### Point defects in crystals that contain selenium, calculated maximum atomic spin moment and gap between filled and empty levels

The table lists the maximum atomic spin moment and gap between filled and empty levels of 15 point defects in crystals that contain selenium, calculated with HSE06@PBE in GPAW 26.7.0. The structures used here are those relaxed with r2SCAN.

```
crystal    crystal structure                                                    defect  max. spin moment of an atom (μB)  gap between filled and empty levels (eV)
CaSeO4                I4_1/a                                 N-doped, cell of 24 atoms                              0.29                                     2.798
MgSe2                   Pa-3                                Br-doped, cell of 24 atoms                              0.30                                     1.385
In2CdSe4               P-42m                                 P-doped, cell of 28 atoms                              0.28                                     1.366
Al2CdSe4                 I-4                Al vacancy (site 1 of 2), cell of 34 atoms                              0.20                                     1.292
LaTlSe2                 R-3m                       Se-on-Tl antisite, cell of 28 atoms                              0.87                                     1.066
In2Se3                  P6_1         Se-on-In antisite (4-fold site), cell of 30 atoms                              0.20                                     1.046
MgCdSeS                 Pmm2                                 P-doped, cell of 32 atoms                              0.22                                     0.994
Na2MgSe2                Ibam                                As-doped, cell of 30 atoms                              0.25                                     0.987
Mg2ZnSe2S              I-4m2                                                    20% As                              0.22                                     0.952
Ge2Se3S                   C2                                                  16.7% As                              0.27                                     0.836
K2CdSe2O6               R-3m                                Al-doped, cell of 44 atoms                              0.17                                     0.821
NaPSe2                  C2/m          P-on-Se antisite (4-fold site), cell of 32 atoms                              0.12                                     0.759
Ga6Se5S                    –                         As-doped, sheet, cell of 36 atoms                              0.18                                     0.692
MoSeS                      –                                           8.33% Bi, sheet                              0.25                                     0.635
Ga4Se3S                    –  Se-on-Ga antisite (site 4 of 4), sheet, cell of 32 atoms                              0.15                                     0.609
```

The maximum atomic spin moment mostly follows the gap between filled and empty levels, being larger in crystals whose gap between filled and empty levels is larger. The tendency fails for the Al vacancy in Al2CdSe4 compared with Ge2Se3S with 16.7% As: gap between filled and empty levels 1.292 eV against 0.836 eV, yet maximum atomic spin moment 0.20 μB against 0.27 μB, so its maximum atomic spin moment is smaller despite its larger gap between filled and empty levels. The Se-on-Tl antisite in LaTlSe2 and the Se-on-In antisite in In2Se3 are close in gap between filled and empty levels, at 1.066 eV and 1.046 eV, yet far apart in maximum atomic spin moment, at 0.87 μB and 0.20 μB.